# Table of surface energy, mean nearest-neighbour distance and density of states near the Fermi level for films that contain aluminium

The table lists surface energy, mean nearest-neighbour distance and density of states near the Fermi level for 16 films that contain aluminium, calculated with PBEsol in the unnamed code.

<table>
<tr><th>crystal</th><th>crystal structure</th><th>film</th><th>surface energy (J/m²)</th><th>mean nearest-neighbour distance (Å)</th><th>DOS within 0.2 eV of the Fermi level (states/eV per atom)</th></tr>
<tr><td>AlCuAg(100)</td><td>Imm2</td><td>6.0 Å</td><td>1.48</td><td>2.529</td><td>0.3</td></tr>
<tr><td>Al2CoIr(110)</td><td>Heusler</td><td>16.5 Å</td><td>2.17</td><td>2.486</td><td>0.4</td></tr>
<tr><td>Ti3AlN4(11-20)</td><td>P3m1</td><td>6.4 Å</td><td>1.77</td><td>1.876</td><td>0.4</td></tr>
<tr><td>NbAl5Ni2(100)</td><td>I4/mmm</td><td>3.9 Å</td><td>1.97</td><td>2.423</td><td>0.6</td></tr>
<tr><td>Al5Cu3Ru2(110)</td><td>C2/m</td><td>4.0 Å</td><td>1.99</td><td>2.450</td><td>0.6</td></tr>
<tr><td>Nb2Al3Ni(10-10)</td><td>P6_3/mmc</td><td>13.3 Å</td><td>2.31</td><td>2.553</td><td>0.6</td></tr>
<tr><td>LaYAl6(11-20)</td><td>P-6m2</td><td>9.6 Å</td><td>1.31</td><td>2.818</td><td>0.6</td></tr>
<tr><td>Al6NiPt3(11-20)</td><td>P3m1</td><td>4.2 Å</td><td>1.67</td><td>2.492</td><td>0.6</td></tr>
<tr><td>Al3CoNi2(10-10)</td><td>P-3m1</td><td>7.0 Å</td><td>2.21</td><td>2.372</td><td>0.6</td></tr>
<tr><td>Hf2AlN(11-20)</td><td>P6_3/mmc</td><td>7.9 Å</td><td>2.29</td><td>2.305</td><td>0.6</td></tr>
<tr><td>Y2AlRe2Sb(010)</td><td>Amm2</td><td>4.2 Å</td><td>1.67</td><td>2.668</td><td>0.8</td></tr>
<tr><td>Al4GaCo5(110)</td><td>P4/mmm</td><td>6.0 Å</td><td>2.32</td><td>2.412</td><td>0.9</td></tr>
<tr><td>Al2GaCo3(110)</td><td>P4/mmm</td><td>6.0 Å</td><td>2.23</td><td>2.411</td><td>0.9</td></tr>
<tr><td>MnAlCo2(110)</td><td>Heusler</td><td>8.0 Å</td><td>2.73</td><td>2.389</td><td>1.0</td></tr>
<tr><td>Ti3Al2Mo(10-10)</td><td>P-3m1</td><td>7.7 Å</td><td>2.43</td><td>2.645</td><td>1.0</td></tr>
<tr><td>AlCo2(11-20)</td><td>P-3m1</td><td>5.9 Å</td><td>2.39</td><td>2.375</td><td>1.1</td></tr>
</table>

MnAlCo2(110) shows the highest surface energy here (2.73 J/m²), while LaYAl6(11-20) shows the lowest (1.31 J/m²). Crystals whose density of states near the Fermi level is higher tend to have a higher surface energy as well.

An exception: LaYAl6(11-20) has the higher density of states near the Fermi level (0.6 states/eV per atom against 0.4 states/eV per atom for Al2CoIr(110)) but a lower surface energy (1.31 J/m² against 2.17 J/m²). Crystals that contain cobalt (6 in all) average 2.34 J/m² in surface energy, against 1.89 J/m² for the remaining ones.